Calculations with PBE in VASP provided the surface energy, density of states near the Fermi level, band gap and work function of 11 films with (100) faces that contain phosphorus, which are presented in the following table.

```
crystal,crystal structure,film,surface energy (J/m²),DOS within 0.2 eV of the Fermi level (states/eV per atom),band gap (eV),work function (eV)
NiPb3P4(100),I-42m,14.8 Å,0.218,0.346,0.00,4.2
BaNi2P2(100),I4/mmm,7.9 Å,0.762,0.841,0.00,3.8
TaVP2(100),Imm2,6.5 Å,2.585,0.835,0.00,4.8
WP2(100),C2/m,14.9 Å,1.512,0.442,0.00,4.6
Ru2SbP(100),Pmn2_1,6.3 Å,1.176,0.594,0.00,4.8
CoWP(100),Pnma,5.8 Å,2.811,1.169,0.00,4.9
CaCo2P2(100),I4/mmm,5.8 Å,1.312,0.506,0.00,4.0
Co2ReWP2(100),Pmn2_1,3.8 Å,2.267,1.102,0.00,4.9
LiNiP(100),P4/nmm,9.3 Å,0.907,0.637,0.00,4.3
MnP(100),Pnma,5.2 Å,2.359,0.734,0.00,4.8
WP(100),Pnma,8.5 Å,2.241,0.563,0.00,4.9
```

- For most pairs of crystals in the table, the one with the larger work function also has the higher surface energy.
- An exception is WP(100). Its work function (4.9 eV) is larger than that of TaVP2(100) (4.8 eV), yet its surface energy, 2.241 J/m², is lower than the 2.585 J/m² of TaVP2(100).
- Ru2SbP(100) and WP2(100) likewise do not follow the tendency. Ru2SbP(100) shows the larger work function, 4.8 eV compared with 4.6 eV for WP2(100), but its surface energy, 1.176 J/m², is lower than the 1.512 J/m² of WP2(100).